VASP 6.6.1 calculations with G0W0@PBE give the minimum direct gaps of the 7 crystals of four elements listed here. Before these calculations, each structure was relaxed with r2SCAN. Unlike the other columns, the mean atomic mass is fixed by the formula alone.

| crystal | mean atomic mass (u) | minimum direct gap (eV) |
|---|---|---|
| Li5PS4Cl2 (Amm2) | 22.1 | 4.76 |
| Ti2SiGeO8 (Imm2) | 27.0 | 3.14 |
| MgZnCd2O4 (Pm) | 47.3 | 1.32 |
| Ba2ScNbO6 (P4/mmm) | 50.9 | 2.15 |
| Al2Ga4As3P3 (Pm) | 54.2 | 1.82 |
| Cs2LiYCl6 (Fm-3m) | 57.4 | 7.75 |
| La2ZrPbO6 (R32) | 67.2 | 2.51 |

No clear trend links the minimum direct gap to the mean atomic mass for these crystals. A mean minimum direct gap of 2.28 eV holds for the 4 crystals that contain oxygen, compared with 4.78 eV for the others.